For 10 point defects in crystals that contain gallium, the defect formation energy, outward shift of the neighbours and maximum shift of a host atom were calculated with PBE+D3(BJ) using Quantum ESPRESSO. The values are given below.

\begin{tabular}{lrrrrr}
\hline
crystal & crystal structure & defect & defect formation energy (eV) & mean outward shift of neighbours (Å) & max. shift of a host atom (Å) \\
\hline
GaInS2 & R3m & S vacancy (next to 3 In), cell of 27 atoms & 1.9 & -0.271 & 0.31 \\
GaIn3Te2Se2 & P3m1 & In-on-Te antisite (next to 3 Ga), cell of 32 atoms & 1.9 & -0.110 & 0.19 \\
GaIn3Se3S & P3m1 & Se vacancy (site 1 of 3), cell of 31 atoms & 2.1 & -0.283 & 0.29 \\
Ga4Se3S & P3m1 & Ga-on-Se antisite (site 1 of 3), cell of 32 atoms & 2.9 & 0.026 & 0.11 \\
GaBPN & P-6m2 & Ga vacancy, cell of 35 atoms & 7.6 & 0.082 & 0.40 \\
GaIn2S4 & P3m1 & S vacancy (next to 3 In), cell of 27 atoms & 0.4 & -0.494 & 0.50 \\
Ga2In2TeSe3 & P3m1 & Ga vacancy (site 2 of 2), −3\% biaxial strain in the (0001) plane, cell of 31 atoms & 1.7 & -0.552 & 1.17 \\
Ga3InSe3S & P3m1 & Ga vacancy (site 3 of 3), cell of 31 atoms & 2.5 & -0.449 & 0.86 \\
Ga3InTeSe3 & P3m1 & Se vacancy (site 2 of 3), −2.4\% biaxial strain in the (0001) plane, cell of 31 atoms & 1.8 & -0.282 & 0.29 \\
GaIn3Se4 & P3m1 & In vacancy (site 2 of 3), cell of 31 atoms & 2.2 & -0.407 & 1.68 \\
\hline
\end{tabular}

The smallest outward shift of the neighbours is obtained for the Ga vacancy in Ga2In2TeSe3 (-0.552 Å) and the largest outward shift of the neighbours for the Ga vacancy in GaBPN (0.082 Å). Where a crystal has a larger maximum shift of a host atom than another, its outward shift of the neighbours is in most cases smaller. Exceptions exist, such as the Ga vacancy in GaBPN compared with the Se vacancy in GaIn3Se3S. The maximum shift of a host atom of the Ga vacancy in GaBPN (0.40 Å) is larger than that of the Se vacancy in GaIn3Se3S (0.29 Å), but its outward shift of the neighbours (0.082 Å) is larger than -0.283 Å. A further exception is found for the In vacancy in GaIn3Se4 and the S vacancy in GaIn2S4: the In vacancy in GaIn3Se4 has the larger maximum shift of a host atom of the two (1.68 Å against 0.50 Å), yet its outward shift of the neighbours is larger (-0.407 Å against -0.494 Å). The defect energies refer to neutral defects, with atoms exchanged with the pure elements.